For 12 crystals that contain magnesium, the mean nearest-neighbour distance, minimum direct gap, effective electron mass and formation energy given here were computed with r2SCAN, using VASP 6.6.1.

| crystal | structure | mean nearest-neighbour distance (Å) | minimum direct gap (eV) | electron mass (mₑ) | formation energy (eV/atom) |
|---|---|---|---|---|---|
| Mg2Cd2TeSeS2 | Amm2 | 2.543 | 1.6 | 0.20 | -1.0568 |
| Mg4ZnCdO6 | P-3m1 | 2.128 | 2.8 | 0.45 | -2.4635 |
| Na2MgSiO4 | C222_1 | 1.837 | 4.5 | 0.46 | -2.7102 |
| Mg6Te4SeS | C222 | 2.649 | 2.7 | 0.25 | -1.1964 |
| MgSnO2 | Pmmn | 2.139 | 2.2 | 0.51 | -1.8587 |
| MgCdS2 | R3m | 2.471 | 2.4 | 0.22 | -1.2208 |
| MgCd2Te3 | P3m1 | 2.818 | 1.6 | 0.12 | -0.7271 |
| MgHgTeSe | Pmm2 | 2.672 | 0.8 | 0.10 | -0.7139 |
| Mg3Zr2O7 | Cmc2_1 | 2.015 | 4.9 | 2.71 | -3.2952 |
| Mg2SeS | Cm | 2.479 | 3.6 | 0.25 | -1.5617 |
| Mg2TiO4 | I-42d | 1.867 | 4.9 | 3.49 | -3.1029 |
| Mg7SeS6 | Imm2 | 2.455 | 3.6 | 0.27 | -1.6246 |

The 4 crystals that contain tellurium have a mean minimum direct gap of 1.7 eV, while the remaining ones average 3.6 eV. Crystals with a higher formation energy tend to have a smaller minimum direct gap, though the trend is not strict. Among the crystals that break the pattern are Mg6Te4SeS and MgSnO2, where a higher formation energy for Mg6Te4SeS (-1.1964 eV/atom against -1.8587 eV/atom) goes with a larger minimum direct gap (2.7 eV against 2.2 eV).